VASP was used to calculate band gap, electron affinity, surface energy and mean nearest-neighbour distance at the PBEsol level for 12 films that contain mercury, and the table reports the values obtained.

```json
[
  {"crystal": "HgS(110)", "crystal structure": "zinc blende", "film": "16.6 Å", "band gap (eV)": 0.2, "electron affinity (eV)": 5.3, "surface energy (J/m²)": 0.236, "mean nearest-neighbour distance (Å)": 2.500},
  {"crystal": "MgHgO2(11-20)", "crystal structure": "P3m1", "film": "6.7 Å", "band gap (eV)": 1.6, "electron affinity (eV)": 4.7, "surface energy (J/m²)": 0.439, "mean nearest-neighbour distance (Å)": 1.987},
  {"crystal": "MgHg2S3(11-20)", "crystal structure": "P3m1", "film": "8.2 Å", "band gap (eV)": 1.3, "electron affinity (eV)": 4.5, "surface energy (J/m²)": 0.342, "mean nearest-neighbour distance (Å)": 2.442},
  {"crystal": "ZnCd2Hg2S5(100)", "crystal structure": "Imm2", "film": "6.1 Å", "band gap (eV)": 1.2, "electron affinity (eV)": 4.4, "surface energy (J/m²)": 0.393, "mean nearest-neighbour distance (Å)": 2.431},
  {"crystal": "ZnHgS2(11-20)", "crystal structure": "R3m", "film": "5.9 Å", "band gap (eV)": 1.5, "electron affinity (eV)": 4.3, "surface energy (J/m²)": 0.342, "mean nearest-neighbour distance (Å)": 2.322},
  {"crystal": "CdHg4S5(100)", "crystal structure": "Imm2", "film": "4.2 Å", "band gap (eV)": 1.4, "electron affinity (eV)": 4.2, "surface energy (J/m²)": 0.220, "mean nearest-neighbour distance (Å)": 2.457},
  {"crystal": "Mg3HgSe2S2(11-20)", "crystal structure": "P3m1", "film": "10.4 Å", "band gap (eV)": 1.8, "electron affinity (eV)": 4.1, "surface energy (J/m²)": 0.435, "mean nearest-neighbour distance (Å)": 2.467},
  {"crystal": "MgZnHgTe3(100)", "crystal structure": "Imm2", "film": "6.7 Å", "band gap (eV)": 1.3, "electron affinity (eV)": 3.9, "surface energy (J/m²)": 0.301, "mean nearest-neighbour distance (Å)": 2.688},
  {"crystal": "HgP2(11-20)", "crystal structure": "P6_3/mmc", "film": "4.9 Å", "band gap (eV)": 1.0, "electron affinity (eV)": 3.8, "surface energy (J/m²)": 0.428, "mean nearest-neighbour distance (Å)": 2.493},
  {"crystal": "Mg3Hg2SeS4(11-20)", "crystal structure": "R3m", "film": "4.1 Å", "band gap (eV)": 2.1, "electron affinity (eV)": 3.8, "surface energy (J/m²)": 0.356, "mean nearest-neighbour distance (Å)": 2.413},
  {"crystal": "Be3HgSe2S2(11-20)", "crystal structure": "R3m", "film": "3.6 Å", "band gap (eV)": 2.6, "electron affinity (eV)": 3.6, "surface energy (J/m²)": 0.197, "mean nearest-neighbour distance (Å)": 2.118},
  {"crystal": "K2HgO2(100)", "crystal structure": "I4/mmm", "film": "3.9 Å", "band gap (eV)": 1.9, "electron affinity (eV)": 0.9, "surface energy (J/m²)": 0.270, "mean nearest-neighbour distance (Å)": 2.181}
]
```

Band gap and mean nearest-neighbour distance tend to move in opposite directions in this table. Mg3HgSe2S2(11-20) and ZnCd2Hg2S5(100) deviate from this tendency. Mg3HgSe2S2(11-20) has the larger band gap of the two (1.8 eV against 1.2 eV), yet its mean nearest-neighbour distance is larger than that of ZnCd2Hg2S5(100) (2.467 Å against 2.431 Å). Band gap ranges from 0.2 eV for HgS(110) to 2.6 eV for Be3HgSe2S2(11-20).